The table below lists 17 crystals of four elements. For each crystal it gives the longitudinal speed of sound, density and shear modulus. All values were calculated with PET-MAD-S 1.6 in UPET.

```
crystal             longitudinal speed of sound (km/s)  density (g/cm³)  shear modulus (GPa)
Al4InSb2P3 (Cm)                                   5.40              3.7                 34.4
Mg3CdTe3S (Pmm2)                                  3.86              4.0                 14.6
AlGa3SbP3 (Pmm2)                                  5.51              4.2                 43.0
Mg2ZnCdSe4 (Cm)                                   4.20              4.3                 19.4
AlGa2Sb2As (Imm2)                                 4.47              5.0                 33.3
AlGa2AsN2 (C222_1)                                6.70              5.2                 76.0
CsTiTlF6 (P3m1)                                   2.87              5.4                 12.5
Ga2In2Sb3As (Pm)                                  3.83              5.5                 25.1
LaScAlN3 (P3m1)                                   6.98              5.7                 82.5
La2SeNF (C2/m)                                    4.14              5.8                 28.5
Cd2HgSeS2 (Imm2)                                  3.54              5.9                 14.3
CdHgSeS (P222_1)                                  3.30              6.4                 13.7
CdHg3SeS3 (Amm2)                                  3.18              6.9                 13.0
BaRh2AsP (I4mm)                                   4.22              7.2                 39.5
Hg3SnTe2Se2 (Pmmm)                                2.96              8.7                 17.4
Hf3Ti2NbC6 (C2/m)                                 7.02              9.6                178.7
WMoSiN (Pmm2)                                     6.24             10.5                118.4
```

A pattern appears when we sort by longitudinal speed of sound. As the longitudinal speed of sound becomes higher, the shear modulus mostly becomes higher. Some crystals may break the pattern. Here is one exception. The longitudinal speed of sound of Cd2HgSeS2 is 3.54 km/s, and that of Hg3SnTe2Se2 is 2.96 km/s. So Cd2HgSeS2 has the higher longitudinal speed of sound. But the shear modulus of Cd2HgSeS2 is lower: 14.3 GPa, compared with 17.4 GPa for Hg3SnTe2Se2. Take the 4 crystals that contain nitrogen. Their longitudinal speed of sound averages 6.02 km/s. The other crystals average 4.18 km/s.